# Table of electron affinity, mean nearest-neighbour distance and band gap: films that contain magnesium

This table holds electron affinity, mean nearest-neighbour distance and band gap of 8 films that contain magnesium, all worked out by calculation in VASP with r2SCAN.

| crystal | crystal structure | film | electron affinity (eV) | mean nearest-neighbour distance (Å) | band gap (eV) |
|---|---|---|---|---|---|
| MgTe(10-10) | NiAs type | 14.5 Å | 4.2 | 2.929 | 1.7 |
| Mg2Cd3Te5(11-20) | R3m | 9.2 Å | 3.5 | 2.767 | 2.3 |
| MgCdS2(11-20) | P3m1 | 6.1 Å | 3.4 | 2.420 | 3.1 |
| Mg2Sn(111) | antifluorite | 15.6 Å | 2.9 | 2.890 | 0.5 |
| MgS(10-10) | wurtzite | 10.5 Å | 2.7 | 2.384 | 3.9 |
| Mg2Ge(111) | antifluorite | 11.0 Å | 2.5 | 2.716 | 0.8 |
| MgF2(001) | rutile | 4.5 Å | 1.4 | 1.886 | 6.6 |
| MgSiO3(0001) | R-3 | 13.7 Å | 0.6 | 1.806 | 4.6 |

At the top of the range in electron affinity stands MgTe(10-10), with 4.2 eV. At the bottom stands MgSiO3(0001), with 0.6 eV. As a rule, though with exceptions, a crystal with a larger mean nearest-neighbour distance here also has a larger electron affinity. Mg2Sn(111) goes against this. Its mean nearest-neighbour distance is larger than that of Mg2Cd3Te5(11-20) (2.890 Å against 2.767 Å), yet its electron affinity is smaller (2.9 eV against 3.5 eV).